# Reflectance at 589 nm, refractive index at 193 nm and extinction coefficient at 193 nm of crystals of three elements

Calculations with r2SCAN (shifted to the HSE06 gap) in VASP 6.6.1 were carried out for 18 crystals of three elements, and the resulting reflectance at 589 nm, refractive index at 193 nm and extinction coefficient at 193 nm are tabulated below.

```
crystal                    reflectance at 589 nm (%)  refractive index at 193 nm  extinction coefficient at 193 nm
ZnGeO3 (R-3)                                      10                         2.2                              0.25
CsPbI3 (Cmcm)                                     16                         1.4                              0.54
Mn3WO6 (R-3)                                      19                         2.4                              0.97
AlCuS2 (P1)                                       19                         2.6                              1.01
TiSnF6 (Fm-3m)                                     6                         1.5                              1.04
LaSO (Cmce)                                       16                         2.4                              1.05
ScAgO2 (R-3m)                                     15                         2.1                              1.05
CdCN2 (R-3m)                                      12                         2.0                              1.16
Si2PN3 (P2_1)                                     20                         3.0                              1.36
Cu2SiSe3 (Cc)                                     31                         2.3                              1.52
PbTiO3 (cubic perovskite)                         22                         2.7                              1.63
ZnCN2 (R-3m)                                      13                         2.5                              1.64
W3MoO12 (I4mm)                                    21                         1.5                              1.81
Ti3Bi4O12 (I4/mmm)                                19                         2.6                              1.88
Al3GaC3 (Pm)                                      23                         2.8                              2.32
Al6As5N (P31m)                                    26                         1.9                              2.69
Mo3SiGe5 (C2)                                     56                         2.7                              3.59
Mo3Si4Ge2 (C2)                                    55                         2.9                              3.63
```

A reflectance at 589 nm of 56 % is calculated for Mo3SiGe5, the highest value in the table. The lowest, 6 %, belongs to TiSnF6. Where the reflectance at 589 nm is higher, the extinction coefficient at 193 nm is usually higher too. An exception is Mn3WO6: its reflectance at 589 nm is higher than that of CdCN2 (19 % against 12 %), yet its extinction coefficient at 193 nm is lower (0.97 against 1.16). The tendency is likewise not followed by AlCuS2 when compared with ZnCN2. With 19 % against 13 %, the reflectance at 589 nm of AlCuS2 is higher, while its extinction coefficient at 193 nm of 1.01 is lower than the extinction coefficient at 193 nm of 1.64 found for ZnCN2. For the 3 crystals that contain molybdenum, the reflectance at 589 nm averages 44 %. The remaining crystals average 18 %.